Using GPAW, we computed the lattice parameter a and formation energy of 17 crystals of space group P4/nmm that contain germanium at the PBE level. The results are listed in the table.

| crystal | a (Å) | formation energy (eV/atom) |
|---|---|---|
| LiBe2SiGe | 3.7544 | 0.031 |
| CoNiGe4 | 4.0384 | −0.165 |
| LiBe2GePb | 3.9165 | 0.186 |
| TiRuGe | 4.0011 | −0.521 |
| TiGe | 3.5449 | −0.423 |
| MnGeSn | 4.3094 | 0.097 |
| NaZnGe | 4.0708 | −0.097 |
| CaBe2Ge2 | 4.0330 | −0.257 |
| PdIrGe | 3.8961 | −0.239 |
| CuGeO2 | 3.7851 | −0.725 |
| NaMgGe | 4.3075 | −0.127 |
| PdRuGe | 3.8522 | −0.108 |
| TaRuGe | 3.9051 | −0.288 |
| Cu2Ge | 3.7415 | 0.048 |
| NaAlGe | 4.1906 | −0.192 |
| SrGeN2 | 3.8225 | −0.332 |
| LaPt2SiGe | 4.3687 | −1.020 |

Among the crystals considered, LiBe2GePb has the highest formation energy (0.186 eV/atom), whereas LaPt2SiGe has the lowest formation energy (−1.020 eV/atom). The lattice parameter a and the formation energy vary largely independently of one another in the present data.

The calculations leave open whether all of the crystals considered can be made, as some of them exist only on paper.